The table below gives calculated change in volume per atom and distance to the site's neighbours for 15 point defects in crystals that contain sulfur, obtained with r2SCAN as implemented in VASP 6.6.1.

```
crystal      crystal structure                                         defect  change in volume (%)  mean distance to neighbours (Å)
Cd5HgS6                     Pm                     Al-doped, cell of 24 atoms                -0.810                            2.293
Ga2GeS                   I-42d                     Si-doped, cell of 32 atoms                -0.379                            2.380
MgZn3S4                   P3m1                                       6.25% As                 0.915                            2.416
Ag3PS4                  Pmn2_1                     Te-doped, cell of 32 atoms                 1.747                            2.449
Zn3CdTe2S2                Cmm2                                         25% As                -3.514                            2.458
GaCuHg2S4                  I-4                                         25% Ag                -1.610                            2.525
MgS                   wurtzite                                       4.17% As                 0.894                            2.601
CdHgTeS                   Pmm2  25% Au, +2% biaxial strain in the (001) plane                -1.929                            2.624
Cr2S3                      R-3                     Br-doped, cell of 30 atoms                 2.577                            2.658
Mg3Se2S                  P-3m1                                       16.7% Al                -0.117                            2.683
Cd3Hg3Se4S2               P3m1                                       8.33% Sb                 0.872                            2.725
Zr3HfSi4S4                I4mm                     Se-doped, cell of 24 atoms                 1.161                            2.751
Mg2Cd2Te3S                Pmm2                     In-doped, cell of 32 atoms                 1.079                            2.915
NbTl3S4                  I-43m                                       16.7% Hg                -2.862                            2.957
TlBS3                   P2_1/c                                         25% Si                 1.517                            3.172
```

Sorting by change in volume per atom does not bring the values of distance to the site's neighbours into any recognisable order. The values of distance to the site's neighbours span from 2.293 Å (Al-doped Cd5HgS6) up to 3.172 Å (TlBS3 with 25% Si).